This table gathers calculated values of the outward shift of the neighbours and maximum shift of a host atom for 9 point defects in crystals that contain oxygen. All of them come from PET-OMat-S calculations run in UPET.

| crystal | crystal structure | defect | mean outward shift of neighbours (Å) | max. shift of a host atom (Å) |
|---|---|---|---|---|
| PbTiO3 | P4mm | Ti vacancy, cell of 29 atoms | 1.1 | 1.36 |
| W3MoO12 | P4 | O vacancy (site 4 of 6), cell of 31 atoms | 0.4 | 0.35 |
| HfGeO4 | I4_1/a | O vacancy, cell of 23 atoms | -0.3 | 0.34 |
| MgZn2O3 | P6_3mc | O vacancy (next to 4 Zn), cell of 35 atoms | -0.2 | 0.27 |
| NaTiO2 | R-3m | Ti-on-Na antisite, cell of 28 atoms | -0.1 | 0.15 |
| HfO2 | P4_2/mnm | O vacancy, cell of 23 atoms | 0.0 | 0.07 |
| LiTa2AgO6 | R3 | Ag vacancy, cell of 39 atoms | 0.0 | 0.06 |
| WTeO6 | R-3 | W-on-Te antisite, +1% biaxial strain in the (0001) plane, cell of 32 atoms | 0.0 | 0.04 |
| Mg3Zn2O5 | R-3m | Mg-on-Zn antisite, cell of 40 atoms | 0.0 | 0.03 |

The largest outward shift of the neighbours in this set belongs to the Ti vacancy in PbTiO3 (1.1 Å), and the smallest outward shift of the neighbours belongs to the O vacancy in HfGeO4 (-0.3 Å). Within this set of crystals, the maximum shift of a host atom does not depend on the outward shift of the neighbours in any evident manner.